### Crystals that contain manganese and their calculated Debye temperature and shear modulus

The table below lists the Debye temperature and shear modulus of 16 crystals that contain manganese, all calculated with PET-OMat-S in UPET 0.3.1.

```
crystal      structure  elastic Debye temperature (K)  shear modulus (GPa)
MnInNiCu        P4/mmm                            254                28.48
Mn2TeS            R-3m                            296                33.79
LaMnBiO         P4/nmm                            269                41.00
NaMnFeO4          Imma                            492                45.06
Na2MgMn3O8        R-3m                            525                47.54
TaMnAlNi         F-43m                            366                67.39
MnFe2Co           P2/m                            458                79.73
MnFe2Ni5Pd4       P4mm                            407                79.90
Mn4Al5Ni        P4/mmm                            562                84.21
MnFeNi9Pd         Amm2                            454                85.36
Mn3Co2Ni7         Pmmm                            469                85.83
MnCoPdPt          Pmmm                            362                86.23
TiMn6Al3As3      P-6m2                            522                90.89
Mn4Al5Co        P4/mmm                            583                91.10
MnCoB             Pnma                            709               153.63
NbMnB2            Amm2                            742               165.16
```

Of all the crystals in the table, NbMnB2 has the highest Debye temperature, 742 K, and MnInNiCu the lowest, 254 K. As a rule of thumb, a higher shear modulus goes with a higher Debye temperature in this table, with some exceptions. One exception: MnCoPdPt has a higher shear modulus than Na2MgMn3O8 (86.23 GPa against 47.54 GPa), while its Debye temperature is lower (362 K against 525 K).